The table below gives the mean nearest-neighbour distance, lattice thermal conductivity at 300 K and density of 11 crystals that contain antimony, as calculated with PET-OMAD-S+D3(BJ) in UPET 0.3.1.

<table>
<tr><th>crystal</th><th>mean nearest-neighbour distance (Å)</th><th>lattice thermal conductivity at 300 K (W/(m K))</th><th>density (g/cm³)</th></tr>
<tr><td>Ca3SbN (Pm-3m)</td><td>2.5608</td><td>7.14</td><td>4.0</td></tr>
<tr><td>InAlSb2 (P-4m2)</td><td>2.6798</td><td>11.37</td><td>5.2</td></tr>
<tr><td>Ga8Sb7P (F-43m)</td><td>2.5321</td><td>15.29</td><td>5.7</td></tr>
<tr><td>ScNiSb (half-Heusler)</td><td>2.5789</td><td>15.60</td><td>7.1</td></tr>
<tr><td>Ga2SbP (P-4m2)</td><td>2.4283</td><td>22.81</td><td>5.2</td></tr>
<tr><td>Ga8SbP7 (F-43m)</td><td>2.3490</td><td>28.74</td><td>4.5</td></tr>
<tr><td>Al5GaSb6 (P-4m2)</td><td>2.6311</td><td>29.43</td><td>4.6</td></tr>
<tr><td>GaAlSb2 (P-4m2)</td><td>2.6234</td><td>30.67</td><td>5.1</td></tr>
<tr><td>Al2SbP (P-4m2)</td><td>2.4445</td><td>30.90</td><td>3.6</td></tr>
<tr><td>AlSb (zinc blende)</td><td>2.6359</td><td>44.57</td><td>4.4</td></tr>
<tr><td>B2SbAs (P-4m2)</td><td>2.1195</td><td>188.65</td><td>5.9</td></tr>
</table>

The density ranges from 3.6 g/cm³ for Al2SbP to 7.1 g/cm³ for ScNiSb. No clear relation between the density and the lattice thermal conductivity at 300 K can be seen in this table.